## Calculated distance to the site's neighbours, maximum gap near the Fermi level and substitution energy for point defects in crystals that contain oxygen

The table below lists the distance to the site's neighbours, maximum gap near the Fermi level and substitution energy of 8 point defects in crystals that contain oxygen. All values were calculated with PBEsol in VASP 6.6.1.

| crystal | crystal structure | defect | mean distance to neighbours (Å) | max. gap near the Fermi level (eV) | substitution energy (eV) |
|---|---|---|---|---|---|
| GeO2 | P4_2/mnm | Ti-doped, cell of 24 atoms | 1.939 | 1.83 | -3.770 |
| LaYTa2O8 | P2 | Nb-doped, cell of 24 atoms | 2.024 | 3.60 | 0.443 |
| LiTaO3 | R3c | Nb-doped, cell of 40 atoms | 1.991 | 3.62 | 0.575 |
| CdAs2O6 | P-31m | Mo-doped, cell of 27 atoms | 1.949 | 1.88 | -1.519 |
| Mg2TiGeO6 | R3 | Ga-doped, cell of 40 atoms | 2.001 | 3.34 | 5.811 |
| AlCuO2 | R-3m | Mn-doped, cell of 28 atoms | 1.890 | 0.40 | 0.370 |
| Al2O3 | R-3c | Ge-doped, cell of 40 atoms | 2.059 | 3.56 | 6.131 |
| LiNbO3 | R3c | Cr-doped, cell of 40 atoms | 1.911 | 1.77 | 4.321 |

The largest maximum gap near the Fermi level in the table belongs to Nb-doped LiTaO3 (3.62 eV). The smallest maximum gap near the Fermi level belongs to Mn-doped AlCuO2 (0.40 eV). Broadly, the distance to the site's neighbours follows the maximum gap near the Fermi level: a larger maximum gap near the Fermi level mostly goes with a larger distance to the site's neighbours. Compare Nb-doped LiTaO3 with Ge-doped Al2O3: the maximum gap near the Fermi level of Nb-doped LiTaO3 is larger (3.62 eV against 3.56 eV), while its distance to the site's neighbours is smaller (1.991 Å against 2.059 Å). This runs against the tendency. Only neutral defects are included. Their energies are given for exchange of atoms with the pure elements.